For 6 crystals of three elements, the table gives the effective electron mass and band gap. These are calculated values, obtained with vdW-DF-cx in SIESTA. The crystal structures used here had been relaxed beforehand with PBEsol. Unlike the other columns, the mean atomic mass needs no calculation of this kind, since the formula alone fixes it.

```json
[
  {"crystal": "Cd5TeS4 (I-4m2)", "electron mass (mₑ)": 0.095, "mean atomic mass (u)": 82, "band gap (eV)": 0.6},
  {"crystal": "Cd8Se3S5 (P3m1)", "electron mass (mₑ)": 0.097, "mean atomic mass (u)": 81, "band gap (eV)": 0.8},
  {"crystal": "Al3GaS6 (R-3)", "electron mass (mₑ)": 0.243, "mean atomic mass (u)": 34, "band gap (eV)": 1.3},
  {"crystal": "CsMgBr3 (P6_3/mmc)", "electron mass (mₑ)": 0.286, "mean atomic mass (u)": 79, "band gap (eV)": 4.4},
  {"crystal": "ScInN2 (R-3m)", "electron mass (mₑ)": 0.402, "mean atomic mass (u)": 47, "band gap (eV)": 1.0},
  {"crystal": "Li4PbO4 (Cmcm)", "electron mass (mₑ)": 0.471, "mean atomic mass (u)": 33, "band gap (eV)": 1.6}
]
```

- The band gap ranges from 0.6 eV for Cd5TeS4 up to 4.4 eV for CsMgBr3.
- Crystals with a larger band gap mostly have a larger effective electron mass as well.
- Al3GaS6 and ScInN2 go against this. Although Al3GaS6 has the larger band gap of the two (1.3 eV and 1.0 eV), its effective electron mass of 0.243 mₑ is smaller than the 0.402 mₑ of ScInN2.
- If we take the 3 crystals that contain sulfur, their band gap averages 0.9 eV. For the rest of the table the average is 2.3 eV.